## Calculated Poisson's ratio, maximum zone-centre phonon frequency without LO shift and Young's modulus of crystals of space group Cmmm that contain rhodium

The table lists 8 crystals of space group Cmmm that contain rhodium with their Poisson's ratio, maximum zone-centre phonon frequency without LO shift and Young's modulus. We calculate all values with PET-OMat-S in UPET.

| crystal | Poisson's ratio | max. phonon at Γ, no LO shift (cm⁻¹) | Young's modulus (GPa) |
|---|---|---|---|
| YRh2ReSi2 | 0.279 | 436.9 | 239.3 |
| Al6CoRh5 | 0.289 | 393.2 | 234.7 |
| Al6NiRh2Ru3 | 0.268 | 364.3 | 256.2 |
| Al6CuPt3Rh2 | 0.354 | 363.9 | 151.5 |
| Al3Rh5 | 0.323 | 358.2 | 208.9 |
| Al8Ni5Cu2Rh | 0.311 | 358.1 | 171.4 |
| Cu3Rh | 0.351 | 262.8 | 150.7 |
| Co2PtRh | 0.062 | 244.5 | 219.2 |

Al6NiRh2Ru3 has the highest Young's modulus in the table, at 256.2 GPa. Cu3Rh has the lowest, at 150.7 GPa. The table shows a trend. The Young's modulus is usually lower in crystals whose Poisson's ratio is higher. An exception is YRh2ReSi2 against Co2PtRh. Its Poisson's ratio is higher (0.279 against 0.062), yet its Young's modulus is higher (239.3 GPa against 219.2 GPa). The mean Young's modulus is 157.9 GPa for the 3 crystals that contain copper and 231.7 GPa for all others.